Here are 9 crystals that contain niobium with their density of states near the Fermi level, mean nearest-neighbour distance and density. The values were calculated with SCAN, using VASP 6.6.1. The mean atomic mass column did not need any calculation, since it comes straight from the chemical formula.

| crystal | structure | DOS within 0.2 eV of the Fermi level (states/eV per atom) | mean nearest-neighbour distance (Å) | mean atomic mass (u) | density (g/cm³) |
|---|---|---|---|---|---|
| NbW2 | I4/mmm | 0.382 | 2.736 | 153.53 | 15.682 |
| Nb2Mo3 | C2/m | 0.550 | 2.709 | 94.73 | 9.608 |
| TiNbAl6 | Cmmm | 0.301 | 2.695 | 37.83 | 4.014 |
| NbNiSi4 | F222 | 0.664 | 2.572 | 43.99 | 5.390 |
| Nb2NiSi2 | Immm | 0.262 | 2.413 | 60.14 | 7.074 |
| TaNbN2 | P-6m2 | 0.051 | 2.220 | 75.47 | 11.663 |
| Sr2TiNbO6 | P4/mmm | 0.196 | 2.132 | 41.20 | 5.450 |
| NbVN2 | Pmm2 | 0.110 | 2.131 | 42.97 | 7.259 |
| TiNbVN3 | P3m1 | 0.549 | 2.109 | 38.96 | 6.682 |

The density is highest for NbW2 (15.682 g/cm³) and lowest for TiNbAl6 (4.014 g/cm³). There is a tendency for a higher density to go with a higher mean atomic mass. It is a tendency, not a strict rule.

An example that does not fit is TiNbVN3, whose density of 6.682 g/cm³ is higher than the 5.390 g/cm³ of NbNiSi4, while its mean atomic mass, at 38.96 u, is lower than the 43.99 u of NbNiSi4. The reason NbNiSi4 ends up less dense than TiNbVN3, despite heavier atoms, is the room each atom occupies. In NbNiSi4 it is 13.55 Å³ per atom, in TiNbVN3 only 9.68 Å³. Density is simply mean atomic mass over volume per atom, and here the volume wins. The 3 crystals that contain titanium have a mean density of 5.382 g/cm³, the others one of 9.446 g/cm³.